Values of volume per atom and density for 16 crystals that contain silver are given below. They were computed with SevenNet using SevenNet-0. The mean atomic mass listed for each crystal follows directly from its formula.

| crystal | structure | volume per atom (Å³) | density (g/cm³) | mean atomic mass (u) |
|---|---|---|---|---|
| K3Ag3P2 | Pmmm | 36.16 | 2.89 | 63 |
| Li2MgAg | P4/mmm | 18.12 | 3.35 | 37 |
| LiCuAgTeS3I | P1 | 24.86 | 4.42 | 66 |
| SrAgSF | P4/nmm | 19.39 | 5.28 | 62 |
| ScAgO2 | R-3m | 14.23 | 5.39 | 46 |
| InAgSe2 | I-42d | 29.10 | 5.43 | 95 |
| LaScAg2O4 | P2/c | 16.87 | 5.70 | 58 |
| LiY3Ag2Pd2 | R-3m | 23.21 | 6.28 | 88 |
| Ag3IBr2 | P-3m1 | 26.43 | 6.39 | 102 |
| InAg2IN2 | I-4m2 | 18.21 | 7.38 | 81 |
| CoNiCu4Ag2 | P4/nmm | 13.26 | 9.20 | 73 |
| Cu2Ag3PdSn2 | Pm | 17.19 | 9.59 | 99 |
| In2CuAgPd4 | Pm | 16.55 | 10.37 | 103 |
| Co2Cu2AgAuSn2 | Pmmm | 15.53 | 10.52 | 98 |
| AgRu | P4/mmm | 15.64 | 11.09 | 104 |
| Cu2AgPt | P2/m | 14.51 | 12.30 | 108 |

Mean atomic mass and density tend to rise together across the table. One exception: mean atomic mass is 63 u for K3Ag3P2 and 46 u for ScAgO2, while density is 2.89 g/cm³ for K3Ag3P2 and 5.39 g/cm³ for ScAgO2, so the density of K3Ag3P2 is lower despite its higher mean atomic mass.

Although K3Ag3P2 has heavier atoms, its volume per atom of 36.16 Å³, compared with 14.23 Å³ for ScAgO2, makes it the less dense of the two. For Ag3IBr2 and In2CuAgPd4, mean atomic mass is nearly the same, 102 u and 103 u. Density, at 6.39 g/cm³ and 10.37 g/cm³, is clearly different. Density ranges from 2.89 g/cm³ for K3Ag3P2 to 12.30 g/cm³ for Cu2AgPt.